This data set lists the distance to the site's neighbours, substitution energy and change in volume per atom of 13 point defects in crystals that contain titanium, all calculated with PBEsol in the unnamed code.

| crystal | crystal structure | defect | mean distance to neighbours (Å) | substitution energy (eV) | change in volume (%) |
|---|---|---|---|---|---|
| ZrTiSi2Ge2 | C2 | Cu-doped, cell of 36 atoms | 2.91 | 1.4 | 0.25 |
| Ti6Ga2C | P4/mmm | Ta-doped, cell of 36 atoms | 2.84 | 0.3 | 0.18 |
| TiPt3 | Cu3Au type | Sn-doped, cell of 32 atoms | 2.82 | 1.9 | 1.21 |
| Ti2NbSi2 | P4/mbm | Zr-doped, cell of 30 atoms | 2.68 | 0.0 | 1.37 |
| Ti2PtIrSi4 | Pm | Mg-doped, cell of 32 atoms | 2.64 | 1.8 | 1.14 |
| TiSi2 | Fddd | Mn-doped, cell of 36 atoms | 2.60 | 1.0 | -1.65 |
| TiAlCu2 | Heusler | Ga-doped, cell of 32 atoms | 2.59 | 0.2 | -0.13 |
| PbTiO3 | P4mm | Ge-doped, cell of 40 atoms | 2.55 | 0.5 | 1.37 |
| ZrTi4N5 | C2/m | Pb-doped, cell of 30 atoms | 2.35 | 8.5 | 4.67 |
| Ti3SiC2 | P6_3/mmc | N-doped, cell of 48 atoms | 2.11 | -2.1 | -0.38 |
| Sr2TiFeO6 | P4/mmm | In-doped, cell of 40 atoms | 2.09 | 6.5 | 2.36 |
| HfTiSe4 | Pc | N-doped, cell of 24 atoms | 1.98 | 1.0 | -0.98 |
| TiN | rock salt | Si-doped, cell of 54 atoms | 1.94 | 3.3 | -0.56 |

The distances to the site's neighbours do not follow the substitution energies in any clear way across this set. Of all entries, Cu-doped ZrTiSi2Ge2 has the largest distance to the site's neighbours, at 2.91 Å, while Si-doped TiN has the smallest distance to the site's neighbours, at 1.94 Å.